Crystals of space group P4mm: calculated formation energy and mean nearest-neighbour distance

The following table reports calculated values of the formation energy and mean nearest-neighbour distance for 11 crystals of space group P4mm, obtained at the LDA level in VASP.

```
crystal      formation energy (eV/atom)  mean nearest-neighbour distance (Å)
Th2BiIO2                         -2.654                                2.679
YScIn2N4                         -1.083                                2.242
Ni2PdSi3                         -0.527                                2.315
Co2PdSi3                         -0.517                                2.309
Na2Au2TeSe                       -0.410                                2.865
TaCoNiSi                         -0.346                                2.406
Mg2Co3Ni3C2                      -0.193                                1.999
TiFeIrRe                         -0.146                                2.494
TiCrRu2N2                        -0.057                                1.967
Au3PtIr2                          0.076                                2.715
Fe3CoNiPd                         0.117                                2.422
```

Knowing the formation energy of a crystal in this set says little about its mean nearest-neighbour distance, since the two vary without any evident pattern. Th2BiIO2 has the lowest formation energy in the table, -2.654 eV/atom, whereas that of Fe3CoNiPd, 0.117 eV/atom, is the highest.